Elastic constant C44 and transverse speed of sound for a set of crystals that contain indium

Below are the elastic constant C44 and transverse speed of sound of 19 crystals that contain indium. All values come from PET-MAD-S 1.6+D3(BJ) calculations run in UPET 0.3.1.

| crystal | C44 (GPa) | transverse speed of sound (km/s) |
|---|---|---|
| ScInO3 (R32) | 80 | 3.69 |
| InP (wurtzite) | 24 | 2.49 |
| AlGa3In3As7 (R3m) | 29 | 2.48 |
| Al3GaIn2N6 (P31m) | 78 | 4.20 |
| In4SbAs3 (P-43m) | 31 | 1.99 |
| InP (zinc blende) | 41 | 2.49 |
| YIn2N3 (P-3m1) | 87 | 3.62 |
| In4SbAsP2 (P-4m2) | 35 | 2.19 |
| GaIn5P6 (P-4m2) | 45 | 2.66 |
| ZnInAsSe (R3m) | 23 | 2.15 |
| AlInAsP (P3m1) | 27 | 2.78 |
| In2CS (P3m1) | 17 | 2.40 |
| Y2ScInN4 (R3m) | 96 | 4.18 |
| GaInSb2 (P-4m2) | 32 | 2.05 |
| In2SbP (R3m) | 21 | 2.10 |
| Ga3InSb4 (P3m1) | 22 | 2.19 |
| ScGaInN3 (P3m1) | 102 | 4.00 |
| In3As2P (I-4m2) | 35 | 2.18 |
| In5As3P2 (R3m) | 23 | 2.21 |

On the whole, the transverse speed of sound goes up with the elastic constant C44: where the elastic constant C44 is higher, the transverse speed of sound is mostly higher too. The trend does not hold for In4SbAs3 and In2CS. The elastic constant C44 is 31 GPa for In4SbAs3 and 17 GPa for In2CS, while the transverse speed of sound is 1.99 km/s for In4SbAs3, which is lower than the 2.40 km/s of In2CS. A further exception shows up for GaInSb2 and In5As3P2. With 32 GPa against 23 GPa, GaInSb2 has the higher elastic constant C44 of the two, while its transverse speed of sound (2.05 km/s) is lower than that of In5As3P2 (2.21 km/s).

These results do not tell us which of the crystals can be made. Some of them exist only on paper.